The values in the table are not measured but calculated: formation energy and minimum optical phonon frequency for 19 crystals that contain indium, obtained with SevenNet-0 in SevenNet 0.13.0.

| crystal | structure | formation energy (eV/atom) | min. optical phonon at Γ (cm⁻¹) |
|---|---|---|---|
| GaInN2 | P-4m2 | -0.1752 | 141 |
| YSc6InN8 | C2/m | -1.6411 | 125 |
| YSc2In2N5 | Imm2 | -1.0269 | 102 |
| Sc2Al3InCd3O12 | Cm | -2.3629 | 74 |
| In2GeSnO7 | Cm | -1.6090 | 72 |
| InNi3Sn3 | Cm | -0.2310 | 65 |
| GaIn2As2P | I-4m2 | -0.2592 | 63 |
| In3As2P | Imm2 | -0.2235 | 57 |
| ScInO3 | C2/m | -2.5259 | 47 |
| AlInCu2O4 | R-3m | -1.5416 | 41 |
| CaInAsSe | R3m | -0.9212 | 38 |
| In5As3P2 | R3m | -0.2203 | 31 |
| InAg7AuSn | Pm | 0.0189 | 28 |
| InCuO | Aem2 | -0.5427 | -32 |
| Sr2InAgO4 | P4/mmm | -1.8064 | -73 |
| La2Sc4GaInN8 | Cmmm | -1.1690 | -103 |
| In2CdSnO6 | P-6m2 | -1.3384 | -115 |
| Li7InO4 | C2/m | -1.4294 | -155 |
| Al3In2BN6 | Cm | -0.6769 | -432 |

In this set, no crystal has a minimum optical phonon frequency above that of GaInN2 (141 cm⁻¹), and none has one below that of Al3In2BN6 (-432 cm⁻¹). If we sort the crystals by minimum optical phonon frequency, the formation energy goes up and down without a clear pattern. If we separate the 3 crystals that contain aluminium from the rest, the mean minimum optical phonon frequency is -106 cm⁻¹ for the first group and 18 cm⁻¹ for the second.

A word on reading the table: the phonon frequencies shown as negative are imaginary frequencies. They show that this form of the structure is not stable.